### Distance to the site's neighbours and change in volume per atom of point defects in crystals that contain sulfur

The table lists the distance to the site's neighbours and change in volume per atom of 10 point defects in crystals that contain sulfur, calculated with PET-OMat-S+D3(BJ) in UPET 0.3.1.

| crystal | crystal structure | defect | mean distance to neighbours (Å) | change in volume (%) |
|---|---|---|---|---|
| PtSnS4 | P3m1 | 25% N | 2.1857 | -14.99 |
| WSeS | P6_3mc | P-doped, cell of 24 atoms | 2.4411 | -0.36 |
| Ga2S3 | P6_1 | Se-doped, cell of 30 atoms | 2.4412 | 0.80 |
| HfS2 | CdI2 type | P-doped, cell of 27 atoms | 2.5454 | -0.05 |
| Sb2S3 | Pnma | 4.17% P | 2.5991 | -0.40 |
| ZrSeS | P3m1 | Cl-doped, cell of 27 atoms | 2.6987 | -0.88 |
| In4TeSeS2 | P3m1 | Cl-doped, cell of 32 atoms | 2.7432 | 1.16 |
| ZrHf2Se3S3 | P3m1 | Sb-doped, cell of 36 atoms | 2.9257 | 0.07 |
| Cd4Te3S | Pmm2 | Sb-doped, cell of 32 atoms | 2.9710 | 1.48 |
| TiSnSeS3 | P3m1 | 16.7% Bi | 3.0566 | 4.19 |

A larger change in volume per atom tends to go with a larger distance to the site's neighbours. Compare Se-doped Ga2S3 with Cl-doped ZrSeS: Se-doped Ga2S3 has the larger change in volume per atom (0.80 % versus -0.88 %) but the smaller distance to the site's neighbours (2.4412 Å versus 2.6987 Å). Of all entries, TiSnSeS3 with 16.7% Bi reaches the largest change in volume per atom (4.19 %), while PtSnS4 with 25% N stays at the smallest (-14.99 %).